Table of band gaps: crystals of two elements

Using VASP at the PBE+D4 level, I obtained the band gaps of 8 crystals of two elements, as listed below. I obtained the mean atomic mass from the formula of each crystal, not from the calculations.

```json
[
  {"crystal": "CsI", "structure": "zinc blende", "mean atomic mass (u)": 129.91, "band gap (eV)": 3.7},
  {"crystal": "TlCl", "structure": "CsCl type", "mean atomic mass (u)": 119.91, "band gap (eV)": 2.3},
  {"crystal": "WSe2", "structure": "P6_3/mmc", "mean atomic mass (u)": 113.93, "band gap (eV)": 1.0},
  {"crystal": "SnSe2", "structure": "R3m", "mean atomic mass (u)": 92.22, "band gap (eV)": 0.0},
  {"crystal": "La2O3", "structure": "P-3m1", "mean atomic mass (u)": 65.16, "band gap (eV)": 3.9},
  {"crystal": "KCl", "structure": "zinc blende", "mean atomic mass (u)": 37.27, "band gap (eV)": 4.8},
  {"crystal": "KF", "structure": "I4mm", "mean atomic mass (u)": 29.05, "band gap (eV)": 6.0},
  {"crystal": "Al2O3", "structure": "P-6m2", "mean atomic mass (u)": 20.39, "band gap (eV)": 4.5}
]
```

Crystals with a higher mean atomic mass mostly have a smaller band gap. One counterexample is CsI compared with SnSe2. Its mean atomic mass is higher (129.91 u versus 92.22 u), while its band gap is larger (3.7 eV versus 0.0 eV). I find the largest band gap for KF (6.0 eV) and the smallest for SnSe2 (0.0 eV).